## Crystals that contain nitrogen: elastic constant C13 and minimum optical phonon frequency

Below are the elastic constant C13 and minimum optical phonon frequency of 17 crystals that contain nitrogen. They were calculated with UPET 0.3.1, using PET-OMAD-S+D3(BJ).

```
crystal            C13 (GPa)  min. optical phonon at Γ (cm⁻¹)
AlBAsN (P-6m2)             9                          -131.57
GaInAsN (P3m1)            62                            24.58
Al3In5P4N4 (P3m1)         74                            25.83
AlGaIn4N6 (P3m1)         100                            48.07
AlGa2As2N (I-4m2)         78                            71.10
Sc6GaN7 (R-3m)           103                            89.70
Hf2SiN4 (I-42d)          132                            97.90
Sc2AlGaN4 (P3m1)         129                           101.64
YAl2InN4 (R3m)            67                           101.95
MgSnN2 (R3m)              66                           120.38
Y2GaInN4 (P-42m)         107                           121.40
AlAgSi2N4 (I-4)          176                           121.46
YInN2 (I4_1/amd)         116                           126.92
YScAl2N4 (P-42m)         130                           132.84
YAl2GaN4 (P-42m)         147                           143.47
AlCuSi2N4 (I-4)          183                           153.15
LiAlSi2N4 (I-4)          156                           357.29
```

AlCuSi2N4 had the highest elastic constant C13 in the table (183 GPa), and AlBAsN had the lowest elastic constant C13 (9 GPa). As a tendency, the elastic constant C13 was higher for crystals with a higher minimum optical phonon frequency. MgSnN2 and AlGaIn4N6 did not follow this tendency. MgSnN2 had the higher minimum optical phonon frequency of the two (120.38 cm⁻¹ against 48.07 cm⁻¹), but its elastic constant C13 of 66 GPa was lower than the 100 GPa of AlGaIn4N6. A similar minimum optical phonon frequency did not mean a similar elastic constant C13: MgSnN2 and AlAgSi2N4 had 120.38 cm⁻¹ and 121.46 cm⁻¹, yet 66 GPa and 176 GPa.

Imaginary phonon frequencies were listed in the table as negative numbers. Where such a value appeared, the structure was taken to be unstable in this form.